## Overview of density of states near the Fermi level and work function in films with (100) faces

For 9 films with (100) faces, we calculated the density of states near the Fermi level and work function with WC in GPAW, and the results are collected below. For the structures, we used geometries relaxed with PBEsol.

| crystal | crystal structure | film | DOS within 0.2 eV of the Fermi level (states/eV per atom) | work function (eV) |
|---|---|---|---|---|
| HfSi(100) | Pnma | 3.4 Å | 0.87 | 3.233 |
| FeCo(100) | Cmmm | 4.2 Å | 1.32 | 3.275 |
| Zr2Pd(100) | I4/mmm | 6.6 Å | 1.04 | 3.468 |
| TiSi2(100) | Fddd | 7.1 Å | 0.63 | 3.943 |
| CeRh2P2(100) | P4/nmm | 6.2 Å | 1.33 | 4.004 |
| SnPb(100) | Pmma | 11.9 Å | 0.41 | 4.125 |
| NiPtGe2(100) | Pmn2_1 | 5.4 Å | 0.54 | 4.635 |
| Au3Pd(100) | I4/mmm | 4.1 Å | 0.47 | 5.430 |
| VO2(100) | P4_2/mnm | 11.3 Å | 0.46 | 5.786 |

Crystals with a larger work function mostly show a lower density of states near the Fermi level, with some exceptions. One exception is CeRh2P2(100) against HfSi(100): CeRh2P2(100) has the larger work function (4.004 eV against 3.233 eV), yet its density of states near the Fermi level is higher, at 1.33 states/eV per atom compared with 0.87 states/eV per atom. Likewise, Au3Pd(100) and SnPb(100) do not follow the trend. The work function of Au3Pd(100) is larger, at 5.430 eV against 4.125 eV for SnPb(100), yet the density of states near the Fermi level of Au3Pd(100), 0.47 states/eV per atom, is higher than that of SnPb(100), 0.41 states/eV per atom.